# Change in volume per atom, density of states near the Fermi level and distance to the site's neighbours in tantalum-doped crystals that contain ruthenium, calculated values

Listed below are 6 tantalum-doped crystals that contain ruthenium with their change in volume per atom, density of states near the Fermi level and distance to the site's neighbours, all calculated in the unnamed code with PBEsol.

| crystal | crystal structure | defect | change in volume (%) | DOS within 0.4 eV of the Fermi level (states/eV per atom) | mean distance to neighbours (Å) |
|---|---|---|---|---|---|
| AlRu | CsCl type | Ta-doped, cell of 32 atoms | 1.6 | 0.607 | 2.7318 |
| Ba2TiRuO6 | Fm-3m | Ta-doped, cell of 40 atoms | 1.1 | 0.323 | 1.9802 |
| Ru | hcp | Ta-doped, cell of 36 atoms | 0.8 | 0.806 | 2.6967 |
| Ti4NbRu5 | P4/m | Ta-doped, cell of 30 atoms | 0.6 | 0.503 | 2.6687 |
| Ru7Mo | Cmm2 | Ta-doped, cell of 32 atoms | 0.5 | 0.817 | 2.7050 |
| NbRu3 | Cu3Au type | Ta-doped, cell of 32 atoms | 0.0 | 1.090 | 2.7228 |

Ta-doped AlRu has the largest distance to the site's neighbours in the table (2.7318 Å). The smallest belongs to Ta-doped Ba2TiRuO6 (1.9802 Å). Crystals with a higher density of states near the Fermi level tend to have a larger distance to the site's neighbours, though not in every case. Ta-doped Ru7Mo has a higher density of states near the Fermi level than Ta-doped AlRu (0.817 states/eV per atom against 0.607 states/eV per atom). Its distance to the site's neighbours, at 2.7050 Å, is nevertheless smaller than the 2.7318 Å of Ta-doped AlRu.